# Mean nearest-neighbour distance, minimum optical phonon frequency and maximum zone-centre phonon frequency without LO shift computed for crystals of space group R3

14 crystals of space group R3 were calculated with SevenNet-0 in SevenNet 0.13.0. The table gives their mean nearest-neighbour distance, minimum optical phonon frequency and maximum zone-centre phonon frequency without LO shift.

| crystal | mean nearest-neighbour distance (Å) | min. optical phonon at Γ (cm⁻¹) | max. phonon at Γ, no LO shift (cm⁻¹) |
|---|---|---|---|
| NaNbWO6 | 1.957 | 38.7 | 954 |
| Ir4Si3Ge | 2.485 | 61.6 | 272 |
| NaNb2HO6 | 1.782 | -1548.6 | 1375 |
| Sc2FeBiO6 | 2.092 | 105.2 | 609 |
| YScAl2O6 | 1.948 | 146.9 | 720 |
| Cd2GeSnO6 | 2.021 | 95.8 | 596 |
| Co3IrSi4 | 2.335 | 118.8 | 400 |
| YGaIn2O6 | 2.089 | 127.4 | 580 |
| ZnPdPb2O6 | 2.114 | 56.8 | 467 |
| ScFeBi2O6 | 2.092 | 74.8 | 596 |
| KNaBi2O6 | 2.224 | 90.5 | 537 |
| Li2TaBiO6 | 2.003 | 129.8 | 728 |
| Li7HfO6 | 1.958 | 142.6 | 640 |
| AlGa2InS6 | 2.417 | 48.7 | 335 |

Ir4Si3Ge has the largest mean nearest-neighbour distance in the table, 2.485 Å, and NaNb2HO6 the smallest, 1.782 Å. A higher maximum zone-centre phonon frequency without LO shift tends to go with a smaller mean nearest-neighbour distance in this set. Sc2FeBiO6 and Cd2GeSnO6 go against this: Sc2FeBiO6 has the higher maximum zone-centre phonon frequency without LO shift (609 cm⁻¹ against 596 cm⁻¹), yet its mean nearest-neighbour distance is larger, 2.092 Å against 2.021 Å.

Where the phonon table shows a negative frequency, read it as imaginary. The structure in that form is not stable.